**Results for point defects in crystals that contain nitrogen: maximum gap near the Fermi level and change in volume per atom**

Below are the maximum gap near the Fermi level and change in volume per atom of 14 point defects in crystals that contain nitrogen. All values come from r2SCAN calculations run in VASP 6.6.1.

```
crystal    crystal structure                      defect  max. gap near the Fermi level (eV)  change in volume (%)
Si3N4                 P6_3/m                     12.5% C                                2.60                  2.66
Si5SnN8                   Pm                     12.5% O                                1.03                  0.74
Mg3WN4                Pmn2_1  Ta-doped, cell of 32 atoms                                3.86                  0.68
Sc3AlInN5                 Cm  Ga-doped, cell of 30 atoms                                1.85                 -1.01
Sc4AlN5                 Immm                       10% O                                0.88                 -0.33
Al3P2N                  P3m1   C-doped, cell of 24 atoms                                0.81                  0.09
Y3InN4                  R-3m  Zr-doped, cell of 32 atoms                                1.19                 -1.34
Mg3MoN4               Pmn2_1  Ga-doped, cell of 32 atoms                                3.10                 -0.30
Y2ScGaN4                R-3m                      25% Ca                                1.07                  0.27
AlN                 P6_3/mmc   C-doped, cell of 48 atoms                                3.13                  0.83
Al2PN                     Cm   O-doped, cell of 36 atoms                                1.18                 -1.85
Sc3AlN4               I4/mmm  In-doped, cell of 32 atoms                                0.88                  2.27
SrMg2N2                P-3m1   S-doped, cell of 30 atoms                                2.31                  4.15
SiGe4SnN8                 Pm                     6.25% S                                1.85                  5.06
```

Sorting by change in volume per atom does not produce any recognizable order in the maximum gap near the Fermi level. Crystals that contain silicon, 3 in total, average 2.82 % in change in volume per atom, compared with 0.31 % for the remaining ones.